Table of films with (001) faces: mean nearest-neighbour distance, band gap, electron affinity and ionisation energy

The table lists the mean nearest-neighbour distance, band gap, electron affinity and ionisation energy of 11 films with (001) faces. All values were calculated with HSE06 in the unnamed plane-wave code.

| crystal | crystal structure | film | mean nearest-neighbour distance (Å) | band gap (eV) | electron affinity (eV) | ionisation energy (eV) |
|---|---|---|---|---|---|---|
| ZnGeO3(001) | Pnma | 7.5 Å | 1.890 | 3.173 | 4.90 | 8.1 |
| ScVO4(001) | I4_1/a | 13.2 Å | 1.777 | 4.100 | 4.82 | 8.9 |
| Ag2SO3(001) | P2_1/c | 9.4 Å | 1.763 | 3.793 | 2.89 | 6.7 |
| Mg4VO5(001) | I4/m | 8.5 Å | 2.087 | 1.581 | 1.26 | 2.8 |
| TaGaO4(001) | P2/c | 7.4 Å | 1.891 | 4.608 | 3.23 | 7.8 |
| Ca2PN3(001) | Cmce | 5.6 Å | 1.855 | 3.142 | 1.51 | 4.6 |
| Li2O(001) | Pnma | 8.7 Å | 1.877 | 3.828 | 0.85 | 4.7 |
| SrGeF6(001) | Fm-3m | 12.6 Å | 1.867 | 8.165 | 2.26 | 10.4 |
| Bi2SO2(001) | Pnnm | 9.5 Å | 2.261 | 1.284 | 3.86 | 5.1 |
| GeN2(001) | Pa-3 | 9.4 Å | 1.613 | 2.372 | 3.14 | 5.5 |
| Sr2NF(001) | Fd-3m | 13.2 Å | 2.558 | 1.698 | 1.24 | 2.9 |

Crystals with a larger band gap mostly have a higher ionisation energy as well. This is a tendency, not a strict rule. One exception is Ca2PN3(001) compared with Bi2SO2(001): Ca2PN3(001) has the larger band gap of the two (3.142 eV against 1.284 eV), yet its ionisation energy is lower (4.6 eV against 5.1 eV). At the top of the range in band gap stands SrGeF6(001), with 8.165 eV. At the bottom stands Bi2SO2(001), with 1.284 eV.